Listed here are the density, band gap and mean nearest-neighbour distance of 9 crystals of space group R-3 that contain oxygen. All values were obtained from PBE calculations run in CP2K.

\begin{tabular}{lrrr}
\hline
crystal & density (g/cm³) & band gap (eV) & mean nearest-neighbour distance (Å) \\
\hline
MgHfB2O6 & 5.3 & 5.1 & 1.5392 \\
LiTaO3 & 6.9 & 4.5 & 1.9581 \\
Li6WO6 & 4.1 & 3.4 & 1.9312 \\
La2TiPbO6 & 6.8 & 2.2 & 2.1263 \\
Li2TaVO6 & 5.6 & 1.3 & 1.9242 \\
Ti3SiO8 & 4.5 & 1.3 & 1.8705 \\
NbAg2BiO6 & 7.5 & 0.0 & 2.0927 \\
HfTa3O8 & 10.8 & 0.0 & 2.0455 \\
TiFeO3 & 4.8 & 0.0 & 1.9333 \\
\hline
\end{tabular}

A higher density mostly goes together with a larger mean nearest-neighbour distance in this table. Exceptions exist, such as MgHfB2O6 compared with Li6WO6. The density of MgHfB2O6 (5.3 g/cm³) is higher than that of Li6WO6 (4.1 g/cm³), but its mean nearest-neighbour distance (1.5392 Å) is smaller than 1.9312 Å. The largest mean nearest-neighbour distance in the table is found for La2TiPbO6 (2.1263 Å), and the smallest mean nearest-neighbour distance for MgHfB2O6 (1.5392 Å).